Mean nearest-neighbour distance and density of crystals of space group I4/mmm

Calculation setup: r2SCAN+D3(BJ), code unnamed. The table gives mean nearest-neighbour distance and density for 6 crystals of space group I4/mmm. Mean atomic mass is fixed by composition and is listed for reference, not as a result.

```
crystal,mean atomic mass (u),mean nearest-neighbour distance (Å),density (g/cm³)
Ca2SiO4,24.61,1.93,3.910
NbF4,33.78,1.94,4.271
Sr2SiO4,38.19,2.02,5.348
Ga,69.72,2.82,6.637
Ga7In,75.36,2.87,6.724
In,114.82,3.19,7.434
```

Without exception, a crystal ranked higher in density is also ranked higher in mean nearest-neighbour distance. The largest mean nearest-neighbour distance in the table belongs to In (3.19 Å), the smallest to Ca2SiO4 (1.93 Å).